Crystals that contain molybdenum: volume per atom and density

The table below gives the volume per atom and density of 18 crystals that contain molybdenum, calculated with revPBE in VASP 6.6.1.

```
crystal	volume per atom (Å³)	density (g/cm³)
Mg2MoIN2 (P-6m2)	16.14	5.1
TiMn2Mo (Heusler)	13.30	7.9
IrMoSi (half-Heusler)	16.86	10.4
CoMoSi (half-Heusler)	14.36	7.1
TiCo2Mo (Heusler)	13.68	7.9
Mg2MoN2F (P-6m2)	11.87	4.5
Mg2MoN2Cl (P-6m2)	13.72	4.2
TaWMo2N2 (P4mm)	12.39	13.1
GaAuMo2 (P4/mmm)	16.12	11.8
MoSi (Cmmm)	14.59	7.1
PtMoSi (half-Heusler)	17.45	10.1
TaMo (CsCl type)	17.01	13.5
TiRe2Mo (Heusler)	15.38	13.9
WMo (CsCl type)	15.99	14.5
NiMoSi (half-Heusler)	14.83	6.8
WMoC (P3m1)	12.75	12.7
PdMoSi (half-Heusler)	17.51	7.3
Mg2MoBrN2 (P-6m2)	14.52	4.8
```

If we sort the table by density, WMo comes out on top with 14.5 g/cm³ and Mg2MoN2Cl at the bottom with 4.2 g/cm³. Sorting the table by density does not put the volume per atom in any recognisable order.

The density follows directly from two numbers: the mean atomic mass and the volume per atom. Their ratio, with mass in u and volume in Å³, times 1.6605 gives g/cm³. Averaged over the 4 crystals that contain magnesium, the density is 4.7 g/cm³, compared with 10.3 g/cm³ for the remaining ones.